**On the maximum atomic spin moment and mean nearest-neighbour distance of crystals of four elements**

The table below lists the maximum atomic spin moment and mean nearest-neighbour distance of 11 crystals of four elements, which I calculated with PBE+D3(BJ) in the unnamed code. I should add that calculations of this kind cannot show whether every crystal here can be made. Some exist only on paper.

| crystal | max. spin moment of an atom (μB) | mean nearest-neighbour distance (Å) |
|---|---|---|
| LaVTe2Se2 (P-6m2) | 1.855 | 2.86 |
| ZrHf2VTe8 (P-3m1) | 1.422 | 2.83 |
| Cr2SiGeTe6 (R3) | 2.965 | 2.55 |
| VSn2Se2S4 (P3m1) | 1.112 | 2.54 |
| VAsSe2S2 (P3m1) | 0.694 | 2.47 |
| ReMoSe2S2 (P-6m2) | 0.297 | 2.47 |
| NbVSnS6 (Cm) | 0.732 | 2.42 |
| ReMoSeS3 (P3m1) | 0.349 | 2.42 |
| NbVW2S8 (Pmm2) | 0.661 | 2.39 |
| VWMo2S8 (P-6m2) | 0.608 | 2.39 |
| CuC2S2N2 (P-1) | 0.441 | 1.41 |

Of the crystals in the table, LaVTe2Se2 has the largest mean nearest-neighbour distance (2.86 Å) and CuC2S2N2 the smallest (1.41 Å). Where the maximum atomic spin moment is larger, the mean nearest-neighbour distance is mostly larger as well. Not every pair fits. For NbVW2S8 and ReMoSe2S2 the maximum atomic spin moment is 0.661 μB and 0.297 μB, the mean nearest-neighbour distance 2.39 Å and 2.47 Å, so NbVW2S8 has the smaller mean nearest-neighbour distance in spite of its larger maximum atomic spin moment.